The values in the following table, the minimum direct gap and effective electron mass of 14 crystals that contain bismuth, were obtained from LAK calculations in VASP. The calculations use crystal structures that had already been relaxed with another method, PBE. The column with the mean atomic mass comes from the formula of each crystal, not from the calculations.

```
crystal             minimum direct gap (eV)  electron mass (mₑ)  mean atomic mass (u)
YPb2BiO6 (Fm-3m)                       2.48               0.354                    81
LaAl2BiO6 (R32)                        3.45               0.359                    50
La2Al3BiO9 (Cmmm)                      4.12               0.718                    47
TaCd2BiO6 (R-3)                        2.53               0.476                    71
ScBBi2O6 (R3)                          4.04               1.018                    57
VBi2SbO8 (I-4)                         2.90               2.438                    60
BiSbAs2O10 (P-1)                       1.48               0.626                    46
InCu2BiO4 (P2/m)                       1.98               0.587                    64
Al3BiO6 (R3)                           3.47               0.655                    39
ScAlBi2O6 (R3)                         3.64               0.549                    59
KTi2BiO6 (Amm2)                        3.55               2.692                    44
LuAlBi2O6 (P4/mmm)                     0.61               0.177                    72
ScGaBi2O6 (R3)                         3.77               0.604                    63
TaPb2BiS6 (C2/m)                       1.12               0.332                   100
```

On the whole, the mean atomic mass is lower where the effective electron mass is larger, although the rule is not strict. Not every pair fits, however. Compared with BiSbAs2O10, VBi2SbO8 has the larger effective electron mass, 2.438 mₑ against 0.626 mₑ, and still its mean atomic mass of 60 u is higher than the 46 u of BiSbAs2O10.

ScGaBi2O6 and LaAl2BiO6 also go against the tendency. With 0.604 mₑ for ScGaBi2O6 and 0.359 mₑ for LaAl2BiO6, ScGaBi2O6 has the larger effective electron mass, and yet its mean atomic mass of 63 u is higher than that of LaAl2BiO6 at 50 u. Although the effective electron mass of YPb2BiO6 (0.354 mₑ) is close to that of LaAl2BiO6 (0.359 mₑ), their mean atomic masses differ clearly: 81 u against 50 u.